# Point defects in crystals that contain strontium: gap between filled and empty levels, maximum shift of a host atom and defect formation energy

For each of 6 point defects in crystals that contain strontium, the table shows the gap between filled and empty levels, maximum shift of a host atom and defect formation energy. These figures were computed with PBEsol, using the unnamed plane-wave code.

| crystal | crystal structure | defect | gap between filled and empty levels (eV) | max. shift of a host atom (Å) | defect formation energy (eV) |
|---|---|---|---|---|---|
| Sr4SnO6 | R-3c | H interstitial, cell of 45 atoms | 0.000 | 0.3 | 1.510 |
| SrCaTi2O6 | I-42m | Ca vacancy, cell of 39 atoms | 0.000 | 0.2 | 8.865 |
| Sr2ZrCu2Se5 | C2/m | Se interstitial, cell of 31 atoms | 0.371 | 1.2 | 1.595 |
| Sr3P2 | P-3m1 | Xe interstitial, cell of 31 atoms | 0.459 | 0.1 | 2.175 |
| BaSrTi2O6 | Cm | O interstitial, cell of 31 atoms | 2.006 | 0.9 | 1.521 |
| SrSO3 | P2_1/m | O vacancy (site 1 of 2), cell of 29 atoms | 2.761 | 0.2 | 3.630 |

The defect formation energy and the gap between filled and empty levels show no clear relation in this table. With 1.510 eV and 1.521 eV, the H interstitial in Sr4SnO6 and the O interstitial in BaSrTi2O6 have almost equal defect formation energies. Their gaps between filled and empty levels, 0.000 eV and 2.006 eV, are clearly apart.

The defects are neutral. Their energies are for atoms exchanged with the pure elements.